For this report, 9 crystals of space group Pmm2 that contain silicon were studied. Their Fermi velocities, as calculated with r2SCAN in VASP, are shown in the table. A separate method, PBE, was used to relax the crystal structures before these calculations were made. The mean atomic mass does not come from the calculations, since it is fixed by the chemical formula.

| crystal | mean Fermi velocity (×10⁵ m/s) | mean atomic mass (u) |
|---|---|---|
| TaSiSnC | 3.678 | 84.9 |
| TiSiSnC | 3.780 | 51.7 |
| CoPtSi2 | 3.852 | 77.5 |
| CoNiSi2 | 5.180 | 43.4 |
| Ni2SiGe | 6.059 | 54.5 |
| NiPdSiGe | 6.475 | 66.5 |
| SiSn2C | 6.548 | 69.4 |
| SiPb2C | 8.643 | 113.6 |
| SiGe2C | 9.471 | 46.3 |

For this set of crystals, the mean atomic mass does not follow the Fermi velocity in any obvious way. The highest Fermi velocity is found for SiGe2C and the lowest for TaSiSnC, with values of 9.471 ×10⁵ m/s and 3.678 ×10⁵ m/s.